## Minimum optical phonon frequency and transverse speed of sound for crystals of space group R-3m that contain nitrogen

Given below: minimum optical phonon frequency and transverse speed of sound of 17 crystals of space group R-3m that contain nitrogen. All values were calculated with PBEsol, using the unnamed code.

| crystal | min. optical phonon at Γ (cm⁻¹) | transverse speed of sound (km/s) |
|---|---|---|
| ScTiN2 | 228.8 | 6.2 |
| ScVN2 | 208.4 | 6.0 |
| ScZrN2 | 204.7 | 5.4 |
| Y3Sc4N7 | 81.5 | 5.2 |
| Ga3AlN4 | 117.0 | 5.0 |
| ScHfN2 | 186.6 | 4.5 |
| Sc2AlIn2N5 | 94.4 | 4.4 |
| Ti3N2 | 139.7 | 4.4 |
| HfGe5N8 | 77.4 | 4.3 |
| LuZrN2 | 144.2 | 4.1 |
| YHfN2 | 141.5 | 4.1 |
| Y4InN5 | 78.7 | 4.1 |
| Zr3Ge3N8 | 92.0 | 3.5 |
| LaHfN2 | 104.2 | 3.5 |
| SnN3 | 110.1 | 2.9 |
| InCu2N | 67.4 | 1.9 |
| InCd2N | 40.4 | 1.8 |

Of all entries, ScTiN2 has the highest minimum optical phonon frequency and InCd2N the lowest: 228.8 cm⁻¹ and 40.4 cm⁻¹. Crystals with a higher transverse speed of sound mostly have a higher minimum optical phonon frequency as well. Counterexample: Y3Sc4N7 and LuZrN2. Transverse speed of sound: 5.2 km/s and 4.1 km/s. Minimum optical phonon frequency: 81.5 cm⁻¹ and 144.2 cm⁻¹. So Y3Sc4N7 has the higher transverse speed of sound and yet the lower minimum optical phonon frequency. Of the crystals, 4 contain indium. Their mean minimum optical phonon frequency is 70.2 cm⁻¹, against 141.2 cm⁻¹ for the others.